This table lists the band gaps of 10 crystals that contain tin, calculated with HSE06 in VASP. Prior to these calculations, all structures had been relaxed using rev-vdW-DF2. Mean atomic masses are derived from the formulas and do not depend on the calculations.

| crystal | structure | band gap (eV) | mean atomic mass (u) |
|---|---|---|---|
| VSn2SbO6 | Amm2 | 1.9 | 50.61 |
| MgSn2O3 | P4/nmm | 1.7 | 51.62 |
| NbSn2SbO6 | Amm2 | 1.9 | 54.81 |
| TaSn2SbO6 | Amm2 | 1.9 | 63.61 |
| W2Sn3Se5S5 | P3m1 | 0.0 | 85.26 |
| Ge3SnTeSe3 | Pm | 0.9 | 87.64 |
| MoSnSe4 | P2/m | 0.0 | 88.42 |
| CuSn2SbBr8 | P4mm | 1.6 | 88.50 |
| SnPbO2 | P4mm | 1.2 | 89.48 |
| SnPbI4 | R-3m | 2.6 | 138.92 |

Although their mean atomic mass is almost equal, 88.42 u for MoSnSe4 and 88.50 u for CuSn2SbBr8, the band gap differs markedly: 0.0 eV against 1.6 eV. No systematic connection between the mean atomic mass and the band gap is apparent in these data. Of the crystals listed, 3 contain selenium. Their mean band gap is 0.3 eV, against 1.8 eV for the remainder.